The c-axis thermal expansion coefficient at 300 K and Young's modulus of 6 crystals of three elements were calculated with PBEsol in VASP, and the results are collected in the following table.

```
crystal   structure  c-axis thermal expansion coefficient at 300 K (×10⁻⁶/K)  Young's modulus (GPa)
K2NiCl4      P4/mmm                                                    60.17                   22.4
RbIO3           R3m                                                    30.66                   44.9
LuTlSe2        R-3m                                                    25.32                   69.3
HfBeSi     P6_3/mmc                                                     8.33                  297.2
Al2GaSb3       P3m1                                                     4.82                   74.8
Al2CuPt       P-6m2                                                     4.07                  139.2
```

The Young's modulus ranges from 22.4 GPa for K2NiCl4 up to 297.2 GPa for HfBeSi. As a rule, though not without exceptions, a larger c-axis thermal expansion coefficient at 300 K goes together with a lower Young's modulus in this table. HfBeSi and Al2GaSb3 go against this tendency. HfBeSi has the larger c-axis thermal expansion coefficient at 300 K (8.33 ×10⁻⁶/K against 4.82 ×10⁻⁶/K), yet its Young's modulus is higher: 297.2 GPa against 74.8 GPa.